Calculated with PBEsol in SIESTA, the minimum direct gaps of 13 crystals of three elements are collected in the table below. Prior to the calculations, each structure was relaxed with LDA. The column for mean atomic mass follows from each formula and is not an output of the calculations.

```
crystal,structure,mean atomic mass (u),minimum direct gap (eV)
GaIn5N6,P31m,60.7,0.151
AlIn5N6,P31m,57.1,0.449
Pb4Te3Se,R-3m,161.3,0.557
ScIn5N6,P31m,58.6,0.857
Zn3SnO4,C2/m,47.4,1.434
TiSi7C8,P3m1,21.3,1.462
ScNbO4,P-4m2,33.6,2.170
BaTiO3,Amm2,46.6,2.270
NaNbO3,R3c,32.8,2.613
LiNbO3,R-3c,29.6,2.624
Zr3TiO8,Pmm2,37.5,2.876
TiSi2O6,C222,22.2,4.334
HfSiO4,I4_1/amd,45.1,5.719
```

By and large, mean atomic mass decreases as minimum direct gap increases across these crystals. Compare HfSiO4 with TiSi7C8. The minimum direct gap of HfSiO4 is larger (5.719 eV against 1.462 eV), yet its mean atomic mass (45.1 u) is higher than that of TiSi7C8 (21.3 u).